## Young's modulus, Poisson's ratio and density of crystals that contain nitrogen

Calculations with PET-MAD-S 1.6 in UPET gave Young's modulus, Poisson's ratio and density for 10 crystals that contain nitrogen. The results are listed below. The mean atomic mass comes from the formula, not from the calculations.

```
crystal     structure  Young's modulus (GPa)  mean atomic mass (u)  Poisson's ratio  density (g/cm³)
HfNbN2         P4/mmm                    230                 74.85            0.341           11.079
In6PN5             Cm                    124                 65.83            0.327            6.435
ZrMo3N4          P2/m                    428                 54.39            0.243            8.550
Zr2CN            Pmmn                    382                 52.12            0.207            6.900
TiNb2MoN4        P3m1                    440                 48.21            0.209            7.715
Al2GaIn3N6         Cm                    220                 46.02            0.285            5.915
ScAlIn2N4          Cm                    167                 44.70            0.319            5.342
HfSi3Ge2N8         Cc                    242                 37.15            0.285            5.132
Sc5AlN6          C2/m                    395                 27.98            0.180            4.301
Al3P2N           P3m1                    138                 26.15            0.264            2.571
```

The Poisson's ratio is highest for HfNbN2 (0.341) and lowest for Sc5AlN6 (0.180). Where the Poisson's ratio is higher, the Young's modulus is mostly lower. HfNbN2 does not follow this. Its Poisson's ratio is higher than that of Al3P2N, 0.341 against 0.264. Yet its Young's modulus is higher: 230 GPa against 138 GPa. Of the crystals in the table, 3 contain indium. Mean Poisson's ratio of this group: 0.310. Mean Poisson's ratio of the others: 0.247. Limitation: the calculations do not establish that each crystal can be made. Some are purely hypothetical.